### Comparing density and volume per atom in crystals of space group Cm

The table below collects the density and volume per atom for 12 crystals of space group Cm, computed with r2SCAN in VASP 6.6.1.

\begin{tabular}{lrr}
\hline
crystal & density (g/cm³) & volume per atom (Å³) \\
\hline
Ga4Sb3N & 5.75 & 23.8 \\
PtS2 & 7.06 & 20.3 \\
ZnS & 4.13 & 19.6 \\
Ga4P3N & 4.51 & 17.8 \\
InB3As4 & 5.48 & 16.9 \\
ScAl3N4 & 3.33 & 11.3 \\
W2N3 & 12.43 & 10.9 \\
ScAl7N8 & 3.30 & 10.9 \\
Al2GaN3 & 4.27 & 10.7 \\
GaAl3N4 & 4.03 & 10.7 \\
AlN & 3.26 & 10.4 \\
SiC & 3.22 & 10.3 \\
\hline
\end{tabular}

As a rough rule in this table, a higher density goes along with a larger volume per atom, with some exceptions. One exception is W2N3 against ZnS: W2N3 has the higher density (12.43 g/cm³ against 4.13 g/cm³), yet its volume per atom is smaller, 10.9 Å³ against 19.6 Å³. Look also at Al2GaN3 and ScAl3N4. With 4.27 g/cm³ against 3.33 g/cm³, Al2GaN3 has the higher density, but its volume per atom of 10.7 Å³ is smaller than the 11.3 Å³ of ScAl3N4, so this pair breaks the tendency as well. Here the relation is simple. Density equals mean atomic mass over volume per atom, and with u and Å³ the factor 1.6605 converts the result to g/cm³. Of all the crystals here, W2N3 gives the highest density, 12.43 g/cm³, and SiC the lowest density, 3.22 g/cm³. Here's one grouping: 5 crystals that contain aluminium, with a mean density of 3.64 g/cm³, and the others, with a mean of 6.08 g/cm³.